# Table of band gap and surface energy for films that contain tellurium

We calculated the band gap and surface energy of 8 films that contain tellurium with r2SCAN in the unnamed plane-wave code. The results are collected in the table.

```
crystal          crystal structure    film  band gap (eV)  surface energy (J/m²)
ZrGeTe(100)                 P4/nmm   9.6 Å          0.000                   1.26
ScTe(11-20)              NiAs type   6.1 Å          0.000                   0.79
La2BiTe(101)              I4_1/amd  11.6 Å          0.000                   0.76
ZrGeTe4(110)                Cmc2_1  11.6 Å          0.622                   0.58
NiTe(11-20)              NiAs type   7.9 Å          0.000                   0.46
HfTe2(001)                   Fd-3m   8.4 Å          0.280                   0.40
ZnCd4Te4Se(100)              I-4m2   6.7 Å          1.658                   0.31
Sn2Te5(010)                   C2/m   8.6 Å          0.824                   0.30
```

As a tendency, the band gap is smaller for the crystals with a higher surface energy. The tendency fails for ZrGeTe4(110) and NiTe(11-20). Although ZrGeTe4(110) has the higher surface energy, 0.58 J/m² against 0.46 J/m², its band gap of 0.622 eV is larger than the 0.000 eV of NiTe(11-20). The highest surface energy belongs to ZrGeTe(100) (1.26 J/m²). The lowest belongs to Sn2Te5(010) (0.30 J/m²).